How crystals that contain aluminium compare in volume per atom and density

Using GPAW and PBEsol+D3(BJ)+ATM, we calculated the volume per atom and density for 12 crystals that contain aluminium, and the table shows the results. The mean atomic mass is not a calculated result. It follows directly from each crystal's formula.

| crystal | structure | volume per atom (Å³) | density (g/cm³) | mean atomic mass (u) |
|---|---|---|---|---|
| TiAl3 | Cu3Au type | 14.9 | 3.6 | 32.20 |
| MgAl2Ge2 | P-3m1 | 18.9 | 3.9 | 44.71 |
| TiAl | WC type | 15.6 | 4.0 | 37.42 |
| TiAl | CsCl type | 15.2 | 4.1 | 37.42 |
| Al2Cu | antifluorite | 15.3 | 4.3 | 39.17 |
| Ti3Al | P-6m2 | 16.0 | 4.4 | 42.65 |
| Al3Cu2 | P-3m1 | 14.2 | 4.9 | 41.61 |
| AlCu | CsCl type | 12.6 | 6.0 | 45.26 |
| AlNi | CsCl type | 11.5 | 6.2 | 42.84 |
| AlRu | CsCl type | 12.9 | 8.2 | 64.03 |
| Al2Pt | antifluorite | 16.8 | 8.2 | 83.01 |
| AlAu | CsCl type | 15.7 | 11.9 | 111.98 |

No crystal in the table exceeds the density of AlAu, at 11.9 g/cm³, and none falls below that of TiAl3, at 3.6 g/cm³. Look down the table and a trend appears: crystals whose density is higher usually have a mean atomic mass that is higher. Compare Al2Cu with MgAl2Ge2. Al2Cu has a higher density, 4.3 g/cm³ against 3.9 g/cm³, and still its mean atomic mass, at 39.17 u, is lower than that of MgAl2Ge2, at 44.71 u. The roomier packing of MgAl2Ge2 settles the comparison with Al2Cu. Its volume per atom is 18.9 Å³, while that of Al2Cu is 15.3 Å³. Because density equals mean atomic mass over volume per atom, this outweighs the heavier atoms of MgAl2Ge2, and MgAl2Ge2 is the less dense crystal. On average, the density is 4.0 g/cm³ for the 4 crystals that contain titanium and 6.7 g/cm³ for the others.